The values of mean nearest-neighbour distance and shear modulus below were calculated, not measured. They cover 11 crystals of space group P-3m1 that contain fluorine and were obtained with PET-MAD-S 1.6 in UPET.

| crystal | mean nearest-neighbour distance (Å) | shear modulus (GPa) |
|---|---|---|
| Rb2LiRhF6 | 2.182 | 11.1 |
| K9Te3H2F | 2.848 | 12.8 |
| CsRbZrF6 | 2.236 | 13.4 |
| K9Te3HF2 | 2.832 | 13.9 |
| RbKZrF6 | 2.193 | 16.2 |
| Rb4TiPtF12 | 2.143 | 16.2 |
| BaCa2F6 | 2.364 | 29.1 |
| Ca2MgF6 | 2.204 | 35.6 |
| AlIn2F9 | 1.912 | 45.2 |
| Al2InF9 | 1.824 | 57.6 |
| Al2GaF9 | 1.807 | 72.9 |

The highest shear modulus belongs to Al2GaF9. The lowest belongs to Rb2LiRhF6. As a tendency, a larger mean nearest-neighbour distance goes with a lower shear modulus. One exception involves BaCa2F6 and Rb2LiRhF6. Of the two, BaCa2F6 has the larger mean nearest-neighbour distance, 2.364 Å to 2.182 Å. Its shear modulus, at 29.1 GPa, is higher than the 11.1 GPa of Rb2LiRhF6.